Results for crystals that contain molybdenum: density and mean nearest-neighbour distance

This entry records the density and mean nearest-neighbour distance of 10 crystals that contain molybdenum. The values came from PBEsol calculations run in the unnamed code. Unlike the other columns, the mean atomic mass followed directly from the formula.

```
crystal,density (g/cm³),mean nearest-neighbour distance (Å),mean atomic mass (u)
Li5MoP2N (P4/mmm),3.102,2.15,22.96
TaVMoO8 (P1),5.158,1.77,41.44
Ti2MoCN2 (P3m1),6.659,2.10,38.62
ZrMoC2 (P3m1),6.776,2.11,52.80
MoGeO2 (R-3m),7.129,2.10,50.14
ZrTaWMoSi8 (P2),7.524,2.53,64.72
MoAs (WC type),8.978,2.53,85.44
Hf2NbMoN4 (I-4m2),11.560,2.20,75.23
Pd3Mo (I4/mmm),11.882,2.71,103.80
Ta2NbWMo2 (Cmm2),14.028,2.75,138.42
```

Crystals with a higher mean atomic mass mostly had a larger mean nearest-neighbour distance as well. Against this tendency, the mean nearest-neighbour distance of MoGeO2 (2.10 Å) was smaller than that of Li5MoP2N (2.15 Å), even though MoGeO2 had the higher mean atomic mass (50.14 u against 22.96 u). Ta2NbWMo2 came out with the largest mean nearest-neighbour distance (2.75 Å), while TaVMoO8 had the smallest mean nearest-neighbour distance (1.77 Å).